**Elastic constant C11, shear modulus, formation energy and lattice parameter a of crystals with the Heusler structure**

Listed here are the elastic constant C11, shear modulus, formation energy and lattice parameter a of 12 crystals with the Heusler structure. All values were obtained from optB88-vdW calculations run in VASP 6.6.1.

| crystal | C11 (GPa) | shear modulus (GPa) | formation energy (eV/atom) | a (Å) |
|---|---|---|---|---|
| TaAlRu2 | 428.0 | 129.0 | -0.73 | 6.182 |
| NbAlRu2 | 399.2 | 114.5 | -0.65 | 6.183 |
| TaW2Mo | 437.3 | 110.4 | -0.08 | 6.412 |
| TaNbW2 | 378.7 | 80.2 | -0.08 | 6.475 |
| AlRu2Mo | 307.0 | 74.7 | -0.30 | 6.117 |
| Al2CoPt | 234.1 | 70.3 | -0.78 | 5.968 |
| Al2CoNi | 189.5 | 59.3 | -0.62 | 5.740 |
| TiTaW2 | 296.8 | 58.8 | -0.04 | 6.417 |
| Li2TiAl | 88.4 | 45.2 | 0.04 | 6.180 |
| LiAlAg2 | 95.0 | 32.2 | -0.27 | 6.326 |
| Mg2AuAs | 132.2 | 28.4 | -0.49 | 6.709 |
| LiInAg2 | 68.5 | 15.8 | -0.22 | 6.624 |

Where a crystal has a higher elastic constant C11 than another, its shear modulus is in most cases higher as well. An exception is found for Mg2AuAs and Li2TiAl: Mg2AuAs has the higher elastic constant C11 of the two (132.2 GPa against 88.4 GPa), yet its shear modulus is lower (28.4 GPa against 45.2 GPa). A mean elastic constant C11 of 84.0 GPa is obtained for the 3 crystals that contain lithium, compared with 311.4 GPa for the others.